### Results: maximum atomic spin moment and density of states near the Fermi level of crystals that contain oxygen

This section reports the maximum atomic spin moment and density of states near the Fermi level of 6 crystals that contain oxygen. The values were calculated with VASP 6.6.1, using revTPSS.

```
crystal	structure	max. spin moment of an atom (μB)	DOS within 0.2 eV of the Fermi level (states/eV per atom)
BaRuO3	cubic perovskite	1.5	0.362
NdO	zinc blende	3.2	0.530
BaCaRu2O6	Amm2	1.3	0.344
LaFeO3	cubic perovskite	2.6	0.493
NiO	rock salt	1.6	0.211
TbO	rock salt	5.5	1.607
```

When the crystals are compared in pairs, the one with the higher density of states near the Fermi level usually also has the larger maximum atomic spin moment. Compare BaRuO3 and NiO: the density of states near the Fermi level is higher for BaRuO3 (0.362 states/eV per atom against 0.211 states/eV per atom), whereas the maximum atomic spin moment of BaRuO3 is smaller (1.5 μB against 1.6 μB). This does not follow the tendency. Of the crystals listed, TbO has the largest maximum atomic spin moment, 5.5 μB, and BaCaRu2O6 has the smallest maximum atomic spin moment, 1.3 μB.